The table below gives the shear modulus, density of states near the Fermi level and band gap of 12 crystals of four elements, calculated with PBEsol in the unnamed code.

```
crystal             shear modulus (GPa)  DOS within 0.2 eV of the Fermi level (states/eV per atom)  band gap (eV)
HfTaNb2C4 (P4/mmm)               220.13                                                        0.3            0.0
TaWMoN3 (R3)                     202.62                                                        0.5            0.0
Zr2HfCN2 (I4/mmm)                183.67                                                        0.3            0.0
HfTiWSi6 (P2)                    137.39                                                        0.3            0.0
KBaTa2O6 (Fm-3m)                 115.19                                                        0.2            0.0
AlRuWC (P-6m2)                   102.57                                                        0.5            0.0
TiTaAlW (P4mm)                    80.41                                                        0.6            0.0
ZrHfAsC (P3m1)                    48.32                                                        0.7            0.0
Y4GaAgHg2 (R-3m)                  29.41                                                        1.0            0.0
SrCuSeO (Cmcm)                    21.56                                                        0.3            0.0
CaCoNiSn2 (I-4m2)                 21.07                                                        0.7            0.0
MgCuH3F (Amm2)                    14.51                                                        0.1            0.0
```

Judged from this table, shear modulus and density of states near the Fermi level are not related in any obvious manner.